**Results for point defects in crystals that contain selenium: distance to the site's neighbours and change in volume per atom**

The table lists the distance to the site's neighbours and change in volume per atom of 17 point defects in crystals that contain selenium, calculated with PET-OMat-S+D3(BJ) in UPET 0.3.1.

| crystal | crystal structure | defect | mean distance to neighbours (Å) | change in volume (%) |
|---|---|---|---|---|
| TiSnSeS3 | P3m1 | 5.56% Bi | 3.00 | 1.05 |
| ZrSnSeS3 | P3m1 | I-doped, cell of 24 atoms | 2.95 | 1.97 |
| HfSn2SeS5 | P3m1 | Te-doped, cell of 36 atoms | 2.87 | 1.14 |
| WMoSe2S2 | P3m1 | Bi-doped, cell of 36 atoms | 2.85 | 1.32 |
| GaSe | P6_3/mmc | 25% Bi | 2.85 | 4.05 |
| InAgSe2 | I-42d | Pb-doped, cell of 32 atoms | 2.82 | 1.25 |
| Ga6In2Te3Se5 | P3m1 | 5.56% Sn | 2.77 | 0.63 |
| BiSbSe2I2 | Pmn2_1 | As-doped, cell of 24 atoms | 2.76 | −0.51 |
| Hf3TiSe3S5 | P3m1 | Bi-doped, cell of 48 atoms | 2.74 | 2.51 |
| Mg3Te2Se | Imm2 | Zn-doped, cell of 30 atoms | 2.61 | −0.95 |
| MgZnSe2 | P3m1 | Sb-doped, cell of 36 atoms | 2.60 | 1.62 |
| Sn4SeS7 | Pm | 7.14% P | 2.59 | −0.14 |
| InSe | P-6m2 | Ge-doped, +1.5% biaxial strain in the (0001) plane, cell of 32 atoms | 2.58 | −0.32 |
| Mo2TeSe3 | P3m1 | V-doped, cell of 24 atoms | 2.57 | −0.39 |
| WMoSe4 | P-6m2 | 6.25% Cl | 2.47 | −0.29 |
| WSe2 | P6_3/mmc | V-doped, −4.5% biaxial strain in the (0001) plane, cell of 24 atoms | 2.47 | −0.58 |
| W3MoSe4S4 | P-6m2 | 25% P | 2.43 | −1.94 |

The change in volume per atom ranges from −1.94 % for W3MoSe4S4 with 25% P to 4.05 % for GaSe with 25% Bi. A larger distance to the site's neighbours mostly goes with a larger change in volume per atom. A counterexample is TiSnSeS3 with 5.56% Bi, whose distance to the site's neighbours of 3.00 Å is larger than the 2.74 Å of Bi-doped Hf3TiSe3S5, while its change in volume per atom, 1.05 %, is smaller than the 2.51 % found for Bi-doped Hf3TiSe3S5. A mean change in volume per atom of −0.37 % holds for the 4 crystals that contain tungsten, and one of 0.92 % for the others. Although the distance to the site's neighbours of As-doped BiSbSe2I2 (2.76 Å) is close to that of Bi-doped Hf3TiSe3S5 (2.74 Å), their change in volume per atom differs clearly: −0.51 % against 2.51 %.